### Ionisation energy, minimum direct gap and electron affinity for a set of films that contain indium

The following table summarises the ionisation energy, minimum direct gap and electron affinity of 8 films that contain indium, each calculated with PBE+D3(BJ) as implemented in Quantum ESPRESSO. The geometries entering these calculations come from a prior relaxation with PBEsol.

| crystal | crystal structure | film | ionisation energy (eV) | minimum direct gap (eV) | electron affinity (eV) |
|---|---|---|---|---|---|
| AlIn2Sb2As(11-20) | P3m1 | 11.1 Å | 4.8 | 0.8 | 4.0 |
| InAs(110) | – | 9 Å, As at the surface | 4.9 | 0.9 | 4.0 |
| InN(10-10) | wurtzite | 12.3 Å | 5.1 | 0.2 | 4.9 |
| InAlN2(11-20) | P3m1 | 8.3 Å | 5.3 | 1.0 | 4.3 |
| GaInP2(11-20) | P3m1 | 8.0 Å | 5.4 | 1.8 | 3.7 |
| AlInP2(11-20) | R3m | 6.0 Å | 5.5 | 0.6 | 4.9 |
| In2O3(0001) | R-3c | 4.8 Å | 5.6 | 1.3 | 4.3 |
| InAgTeS(11-20) | R3m | 4.0 Å | 5.8 | 2.6 | 3.3 |

In most cases, a larger electron affinity goes together with a smaller minimum direct gap. The trend does not hold for InAlN2(11-20) and AlIn2Sb2As(11-20). Although InAlN2(11-20) has the larger electron affinity of the two (4.3 eV against 4.0 eV), its minimum direct gap is larger than that of AlIn2Sb2As(11-20) (1.0 eV against 0.8 eV).